## Computed minimum direct gap and lattice parameter a for a set of crystals of space group P-4m2

We begin with a table of 6 crystals of space group P-4m2 and their minimum direct gap and lattice parameter a. The values come from calculations with RPBE+D3, carried out in GPAW. The mean atomic mass follows from the formula alone, so it is not among the calculated results.

| crystal | minimum direct gap (eV) | a (Å) | mean atomic mass (u) |
|---|---|---|---|
| MgHgI4 | 1.877 | 4.377 | 122 |
| GaAlP2 | 1.849 | 3.896 | 40 |
| Zn2SeS | 1.750 | 3.916 | 60 |
| GaAlAs2 | 1.057 | 4.049 | 62 |
| GaInP2 | 0.929 | 4.040 | 62 |
| Cd2SeS | 0.923 | 4.252 | 84 |

In this table the minimum direct gap and the mean atomic mass show no clear relation to each other. Although MgHgI4 and GaAlP2 differ little in minimum direct gap (1.877 eV against 1.849 eV), their mean atomic masses are clearly apart: 122 u against 40 u.